**Crystals of the CdI2 type, Fermi velocities**

I calculated the Fermi velocities of 12 crystals of the CdI2 type with WC in FLEUR MaX-R8.1, and the table below lists the results. Geometries: relaxed earlier with PBEsol, then kept fixed for these calculations. Unlike the other columns, the mean atomic mass is not computed but read off the formula.

| crystal | mean atomic mass (u) | mean Fermi velocity (×10⁵ m/s) |
|---|---|---|
| Nb2C | 66 | 3.05 |
| W2Mo | 155 | 7.92 |
| LiAu2 | 134 | 11.95 |
| NbMo2 | 95 | 5.96 |
| Fe2Ni | 57 | 2.69 |
| LiAg2 | 74 | 11.25 |
| MnCo2 | 58 | 2.93 |
| V2C | 38 | 2.23 |
| IrRu2 | 131 | 6.07 |
| LiIn2 | 79 | 9.64 |
| Ni2Pd | 75 | 2.59 |
| Ta2C | 125 | 4.19 |

The Fermi velocity of LiAu2, 11.95 ×10⁵ m/s, is the highest Fermi velocity here, while that of V2C, 2.23 ×10⁵ m/s, is the lowest Fermi velocity. Where the Fermi velocity is higher, the mean atomic mass is usually higher too. The rule is not strict. I note LiAg2 as an exception. Against Ta2C, it has the higher Fermi velocity (11.25 ×10⁵ m/s against 4.19 ×10⁵ m/s), while its mean atomic mass is lower (74 u against 125 u).